## Longitudinal speed of sound, Debye temperature and bulk modulus for a set of crystals of space group I-4m2

In the table below are the longitudinal speed of sound, Debye temperature and bulk modulus of 8 crystals of space group I-4m2. These values were not taken from elsewhere but calculated by us with PET-OMAD-S in UPET.

```
crystal    longitudinal speed of sound (km/s)  elastic Debye temperature (K)  bulk modulus (GPa)
LiIn2BiS2                                 3.1                         169.43                35.3
Al2InSb3                                  4.1                         241.34                46.9
Al2InAs3                                  4.8                         298.84                62.6
Al2InP3                                   6.2                         392.96                76.6
Zn2CdO3                                   5.2                         308.42               128.7
Y2VAsO8                                   6.7                         484.62               133.1
Al3AsN2                                   7.5                         529.35               136.0
TiWC                                      5.5                         414.06               208.0
```

Looking across the table, the Debye temperature and the longitudinal speed of sound mostly move together, so that a higher Debye temperature usually comes with a higher longitudinal speed of sound. Against this trend, TiWC combines a higher Debye temperature than Al2InP3 (414.06 K versus 392.96 K) with a longitudinal speed of sound that is lower (5.5 km/s versus 6.2 km/s). Of all the entries, Al3AsN2 shows the highest Debye temperature, namely 529.35 K, and LiIn2BiS2 the lowest, namely 169.43 K.